Each row is one of 8 crystals of space group Pm-3m that contain carbon, and the columns give the volume per atom and transverse speed of sound. The numbers are calculated, using r2SCAN as implemented in VASP.

| crystal | volume per atom (Å³) | transverse speed of sound (km/s) |
|---|---|---|
| Ti3SnC | 15.2 | 1.84 |
| Y3TlC | 23.7 | 3.23 |
| Sc3TlC | 18.8 | 3.78 |
| Hf3TaC4 | 12.0 | 4.02 |
| Hf3VC4 | 11.7 | 4.17 |
| Zr3TaC4 | 12.5 | 4.80 |
| Ti3AlC | 14.5 | 5.05 |
| Ti3TaC4 | 10.4 | 5.27 |

- If you scan the transverse speed of sound column, the top value belongs to Ti3TaC4 with 5.27 km/s and the bottom value to Ti3SnC with 1.84 km/s.
- In general, a larger volume per atom comes with a lower transverse speed of sound in this table, with some exceptions.
- One pair that breaks the pattern is Ti3AlC and Hf3TaC4. The volume per atom of Ti3AlC is 14.5 Å³ and that of Hf3TaC4 is 12.0 Å³, yet the transverse speed of sound of Ti3AlC, 5.05 km/s, is higher than the 4.02 km/s of Hf3TaC4.
- The transverse speed of sound decreases steadily in Ti3TaC4 5.27 km/s, Zr3TaC4 4.80 km/s, Hf3TaC4 4.02 km/s, where one element steps down its group in the periodic table.